## Computed lattice parameter a, band gap and density for crystals of space group F-43m that contain germanium

In this section I turn to 6 crystals of space group F-43m that contain germanium. Their lattice parameter a, band gap and density, as listed below, come from calculations with LAK that I carried out in VASP.

| crystal | a (Å) | band gap (eV) | density (g/cm³) |
|---|---|---|---|
| GeSnO4 | 8.419 | 2.94 | 2.842 |
| TiGeO4 | 8.241 | 4.83 | 2.190 |
| Li2AuGe | 6.241 | 0.00 | 7.745 |
| Li2ZnGe | 6.141 | 0.30 | 4.355 |
| GeCO4 | 7.148 | 4.01 | 2.703 |
| Li2CuGe | 5.964 | 0.00 | 4.699 |

Looking down the table, I see that the crystals with a larger lattice parameter a mostly show a larger band gap too. Consider GeSnO4 and TiGeO4. The lattice parameter a is 8.419 Å for GeSnO4 and 8.241 Å for TiGeO4, so GeSnO4 has the larger lattice parameter a. Its band gap, however, is smaller: 2.94 eV, as against 4.83 eV. The 3 crystals that contain oxygen have a mean lattice parameter a of 7.936 Å, the others one of 6.115 Å.